Calculated elastic constant C44, c-axis phonon-limited resistivity at 300 K and shear modulus of crystals of three elements

This section collects the elastic constant C44, c-axis phonon-limited resistivity at 300 K and shear modulus of 12 crystals of three elements. Every value was obtained from PBEsol calculations carried out in the unnamed plane-wave code.

```
crystal	structure	C44 (GPa)	c-axis phonon-limited resistivity at 300 K (μΩ cm)	shear modulus (GPa)
AlCu2Pt	I-4m2	79	4.81	58.03
TiCo6W	P-6m2	128	10.81	144.82
ZrHfN2	P4/nmm	127	13.58	166.01
HfTiC2	I4_1/amd	166	15.56	182.43
TaCuW2	P4mm	113	15.97	107.00
TaNbC2	P-3m1	140	22.25	168.60
AuRhSn2	P-3m1	54	22.85	38.37
Ti4CN3	I4/mmm	188	27.94	207.84
BaGa3Pt	I4mm	37	39.80	31.06
TiAl2W5	P-4m2	108	45.60	130.54
Ti3AlC2	P6_3/mmc	128	61.74	135.38
VWC	I-4m2	129	117.88	140.51
```

The c-axis phonon-limited resistivity at 300 K ranges from 4.81 μΩ cm for AlCu2Pt to 117.88 μΩ cm for VWC. Neither a rising nor a falling tendency of the shear modulus with the c-axis phonon-limited resistivity at 300 K can be made out in these data.